## Effective electron mass, elastic constant C33 and volume per atom of crystals that contain selenium

The table below lists the effective electron mass, elastic constant C33 and volume per atom of 6 crystals that contain selenium, all calculated with LDA in CP2K 2026.2.

| crystal | electron mass (mₑ) | C33 (GPa) | volume per atom (Å³) |
|---|---|---|---|
| MoTeSe (P-6m2) | 0.67 | 51.84 | 22.16 |
| Ga2SeS (P-6m2) | 0.15 | 34.70 | 22.17 |
| Sc2Te2Se (R3m) | 0.44 | 47.88 | 26.38 |
| Al2TeSe (P6_3mc) | 0.41 | 33.33 | 27.06 |
| MnBi2Te2Se2 (R-3m) | 0.69 | 61.33 | 27.23 |
| Pb2SeS (P3m1) | 0.23 | 22.02 | 31.66 |

If you sort the crystals by effective electron mass, the elastic constant C33 generally climbs along with it, if not at every single step. Not all crystals follow this pattern. The effective electron mass is larger for Al2TeSe (0.41 mₑ) than for Ga2SeS (0.15 mₑ), whereas the elastic constant C33 of Al2TeSe (33.33 GPa) is lower than that of Ga2SeS (34.70 GPa). No crystal here goes above the elastic constant C33 of MnBi2Te2Se2, which is 61.33 GPa, or below that of Pb2SeS, which is 22.02 GPa.